**Results for crystals that contain ruthenium: Poisson's ratio, transverse speed of sound and mean nearest-neighbour distance**

This table holds calculated values of Poisson's ratio, transverse speed of sound and mean nearest-neighbour distance for 10 crystals that contain ruthenium. The calculations used PBEsol and were run in the unnamed plane-wave code.

| crystal | structure | Poisson's ratio | transverse speed of sound (km/s) | mean nearest-neighbour distance (Å) |
|---|---|---|---|---|
| Nb2CuRu | P4/mmm | 0.3812 | 2.37 | 2.7075 |
| Ta2CuRu | Cmmm | 0.3567 | 2.27 | 2.7345 |
| RuWMo2 | Heusler | 0.3558 | 2.68 | 2.6924 |
| TaAl2Ru | I-4m2 | 0.3471 | 2.62 | 2.7554 |
| AlCuRu2 | Pmm2 | 0.3430 | 2.94 | 2.5858 |
| NiCuRu2 | P3m1 | 0.3164 | 3.09 | 2.5163 |
| CaRuO3 | Cmcm | 0.2912 | 3.87 | 2.0438 |
| In2Ru | P4/mmm | 0.2786 | 2.64 | 2.7246 |
| PdRu3 | Cu3Au type | 0.2582 | 3.77 | 2.6789 |
| RhRu2 | CdI2 type | 0.2399 | 4.03 | 2.6279 |

At the top of the transverse speed of sound range stands RhRu2 with 4.03 km/s. At the bottom stands Ta2CuRu with 2.27 km/s. The table shows a tendency for the transverse speed of sound to drop as the Poisson's ratio rises. AlCuRu2 and In2Ru go against this tendency. AlCuRu2 has the higher Poisson's ratio (0.3430 against 0.2786), yet its transverse speed of sound, 2.94 km/s, is higher than that of In2Ru, 2.64 km/s. Crystals that contain copper (4 in the table) reach a mean transverse speed of sound of 2.67 km/s, compared with 3.27 km/s for the rest.